### Density and volume per atom of crystals of space group Cmce

We used UPET with PET-MAD-S 1.6 to calculate the density and volume per atom of 19 crystals of space group Cmce. The table shows what came out.

```
crystal,density (g/cm³),volume per atom (Å³)
BeInN,5.6,13.689
CoGe2,8.1,14.034
Y2WO6,6.6,12.879
SrSiN2,4.3,13.736
Ba4P2O,4.7,31.849
In,6.6,28.675
Hf2Ni3Si4,9.0,13.271
RuGe2,8.5,15.965
Ga,6.0,19.177
Ba2PdH6,5.1,14.134
WBi2O6,9.6,13.451
LaBi2,9.3,33.121
Ba2CuH6,4.7,13.406
KBeN,2.6,13.439
LaSO,5.3,19.393
BaSiN2,5.3,15.230
YBi2,9.2,30.473
Ba2Tl2CuO6,8.0,16.006
Ba2PtH6,6.1,14.352
```

Knowing the volume per atom of a crystal in this table does not tell us much about its density. In terms of per-atom quantities, density is just mass divided by volume. Taking the mean atomic mass in u and the volume per atom in Å³, we multiply their ratio by 1.6605 to get g/cm³. If we only looked at the volume per atom, WBi2O6 and Ba2CuH6 would seem alike (13.451 Å³ and 13.406 Å³), but the density separates them clearly (9.6 g/cm³ against 4.7 g/cm³).